Below are calculated values of the density and mean nearest-neighbour distance for 14 crystals of space group P6_3/mmc, obtained with PET-MAD-S 1.6 in UPET 0.3.1. The mean atomic mass needs no calculation, as it follows from the formula alone.

```
crystal  mean atomic mass (u)  density (g/cm³)  mean nearest-neighbour distance (Å)
Re2N                      129             18.8                                2.166
ZrRe2                     155             14.7                                2.753
Ag                        108             10.3                                2.908
CdAg3                     109             10.1                                2.917
HfZn3                      94             10.0                                2.687
Ti2InC                     56              6.2                                2.347
Ba3BiN                    127              6.1                                2.915
PbS                       120              6.1                                2.894
AgF                        63              5.9                                2.340
CaIn2                      90              5.5                                3.032
Ti2GaC                     44              5.4                                2.288
ZnSe                       72              5.3                                2.421
ZrAl2                      48              4.6                                2.758
Ti3AlC2                    32              4.2                                2.234
```

Across the table, the density ranges from 4.2 g/cm³ for Ti3AlC2 to 18.8 g/cm³ for Re2N. There is a general tendency for the mean atomic mass to be higher where the density is higher. A counterexample is Ag, whose density (10.3 g/cm³) is higher than that of Ba3BiN (6.1 g/cm³) but whose mean atomic mass (108 u) is lower than the value for Ba3BiN (127 u). Ba3BiN has heavier atoms than Ag, yet it is less dense. The reason is the volume per atom, 34.37 Å³ for Ba3BiN against 17.46 Å³ for Ag, because density is the mean atomic mass divided by that volume. The same holds for Ti2InC relative to CaIn2, where the density is higher for Ti2InC (6.2 g/cm³ versus 5.5 g/cm³) while the mean atomic mass is lower for Ti2InC, at 56 u against 90 u. Density is the mean atomic mass divided by the volume per atom, and this explains why CaIn2 is less dense than Ti2InC despite its heavier atoms: each atom takes up more room, 27.05 Å³ compared with 15.01 Å³. A similar density, 6.2 g/cm³ for Ti2InC and 6.1 g/cm³ for PbS, does not mean a similar mean atomic mass here: the values are 56 u and 120 u.